### Maximum zone-centre phonon frequency without LO shift, longitudinal speed of sound, mean nearest-neighbour distance and transverse speed of sound of crystals with the fluorite structure

The table lists 8 crystals with the fluorite structure. For each, it gives the maximum zone-centre phonon frequency without LO shift, longitudinal speed of sound, mean nearest-neighbour distance and transverse speed of sound. All values were calculated with SevenNet-0 in SevenNet.

```
crystal  max. phonon at Γ, no LO shift (cm⁻¹)  longitudinal speed of sound (km/s)  mean nearest-neighbour distance (Å)  transverse speed of sound (km/s)
HfO2                                      585                               5.958                                 2.20                             3.143
ZrO2                                      553                               7.640                                 2.23                             3.942
CoSi2                                     319                               5.841                                 2.32                             1.597
NiSi2                                     308                               6.138                                 2.35                             2.177
CaF2                                      294                               6.242                                 2.39                             3.355
CdF2                                      274                               4.339                                 2.37                             1.792
BaF2                                      233                               4.543                                 2.72                             2.361
CoRh2                                     229                               4.280                                 2.44                             1.497
```

A higher transverse speed of sound mostly goes with a higher longitudinal speed of sound. The link is not strict. An exception is HfO2 compared with NiSi2. Its transverse speed of sound is higher: 3.143 km/s versus 2.177 km/s. Its longitudinal speed of sound is lower: 5.958 km/s versus 6.138 km/s.